# Calculated elastic constant C11, volume per atom and Young's modulus for crystals of space group Pm-3m that contain sulfur

We calculated elastic constant C11, volume per atom and Young's modulus for 6 crystals of space group Pm-3m that contain sulfur. The method was PET-OMAD-S, and the program was UPET.

```
crystal  C11 (GPa)  volume per atom (Å³)  Young's modulus (GPa)
SrCa3S        37.1                 35.85                  31.39
Na3SI         47.9                 29.09                  29.62
Ca3SnS       105.1                 28.86                  69.00
Ca3GeS       112.0                 28.02                  66.92
Ca3SiS       125.1                 27.81                  76.11
S            133.8                 16.24                  54.63
```

The crystal with the top rank for the elastic constant C11 has the bottom rank for the volume per atom, and so on down the list without exception. The elastic constant C11 ranges from 37.1 GPa for SrCa3S to 133.8 GPa for S. Each step down the group in Ca3SiS 125.1 GPa, Ca3GeS 112.0 GPa, Ca3SnS 105.1 GPa brings a drop in the elastic constant C11.